Using the unnamed code with PBEsol, birefringence and transverse speed of sound were computed for 8 crystals that contain oxygen, and these values make up the table below.

```
crystal     structure  birefringence, extraordinary less ordinary index  transverse speed of sound (km/s)
SrBi2O6         P-31m                                            -0.338                             2.270
LiTaNbAgO6         R3                                            -0.056                             2.765
Ac4Br3ClO4       I4mm                                            -0.030                             2.047
TiO2            Fd-3m                                             0.000                             3.083
Zn4SiSnO8       F-43m                                             0.000                             2.811
BaSrZrPdO6      F-43m                                             0.000                             3.800
BaSrTi2O6       Fm-3m                                             0.000                             4.542
SiO2           P3_221                                             0.010                             3.895
```

Next, set transverse speed of sound against birefringence. On the whole, the crystals with a higher transverse speed of sound are those with a higher birefringence. SrBi2O6 runs against this trend. Its transverse speed of sound is higher than that of Ac4Br3ClO4 (2.270 km/s against 2.047 km/s), yet its birefringence is lower (-0.338 against -0.030). At the top of the range stands BaSrTi2O6, with a transverse speed of sound of 4.542 km/s. At the bottom stands Ac4Br3ClO4, with 2.047 km/s.